## Screening results: elastic constant C13, Poisson's ratio and lattice parameter a for crystals of space group I-4m2 that contain platinum

We ran MACE-MPA-0 calculations in MACE for 8 crystals of space group I-4m2 that contain platinum. The table gives the resulting elastic constant C13, Poisson's ratio and lattice parameter a for each of them.

| crystal | C13 (GPa) | Poisson's ratio | a (Å) |
|---|---|---|---|
| AlCu2Pt | 145 | 0.352 | 3.85 |
| LaFePtSi2 | 80 | 0.247 | 4.13 |
| Cu2AgPt | 117 | 0.388 | 3.82 |
| Ti3NiPt2Ge3 | 128 | 0.341 | 4.15 |
| ZrNiPtSi2 | 157 | 0.317 | 3.81 |
| Cu2PtRh | 153 | 0.344 | 3.76 |
| FeCoPt2 | 172 | 0.326 | 3.78 |
| NbAl2Pt | 151 | 0.361 | 3.83 |

There is a general tendency for a higher elastic constant C13 to come with a smaller lattice parameter a, with some exceptions. Compare AlCu2Pt with Cu2AgPt: the elastic constant C13 is higher for AlCu2Pt (145 GPa against 117 GPa), while the lattice parameter a is larger (3.85 Å against 3.82 Å). At the top of the range, the lattice parameter a of Ti3NiPt2Ge3 is largest, at 4.15 Å. At the bottom sits Cu2PtRh, with 3.76 Å.